For 13 crystals of space group P3m1, I calculated the mean nearest-neighbour distance, density and minimum direct gap with PBE+D3(BJ) in SIESTA 5.4.2, and the results are in the table below. As for the mean atomic mass, that is taken from the formula rather than calculated.

```
crystal     mean nearest-neighbour distance (Å)  density (g/cm³)  mean atomic mass (u)  minimum direct gap (eV)
CdI2                                     3.0029              5.8                 122.1                    2.495
MgCdTe2                                  2.8029              4.8                  98.0                    1.476
Mg2HgTe2Se                               2.7010              5.1                  97.2                    0.625
Cd2HgSeS2                                2.5727              5.9                  94.8                    0.171
ZnCdSe2                                  2.5204              5.4                  83.9                    0.857
MgCdSeS                                  2.5057              4.0                  61.9                    1.842
Ga4TeSe2S                                2.4851              4.9                  74.6                    0.396
GaAlAs2                                  2.4661              4.4                  61.6                    0.835
AlAgS2                                   2.4082              4.5                  49.7                    1.855
Al2SeS                                   2.3965              3.0                  41.2                    2.406
Ga2CS                                    2.0810              4.7                  45.9                    1.324
AlGa3In2N6                               1.9740              5.9                  45.8                    0.463
MgSiN2                                   1.7928              3.0                  20.1                    1.455
```

Where the mean atomic mass is higher, the mean nearest-neighbour distance tends to be larger too. Compare Ga4TeSe2S with MgCdSeS. The mean atomic mass of Ga4TeSe2S is higher (74.6 u against 61.9 u), and still its mean nearest-neighbour distance of 2.4851 Å is smaller than that of MgCdSeS, which is 2.5057 Å. In terms of mean nearest-neighbour distance, the range runs from 1.7928 Å for MgSiN2 up to 3.0029 Å for CdI2.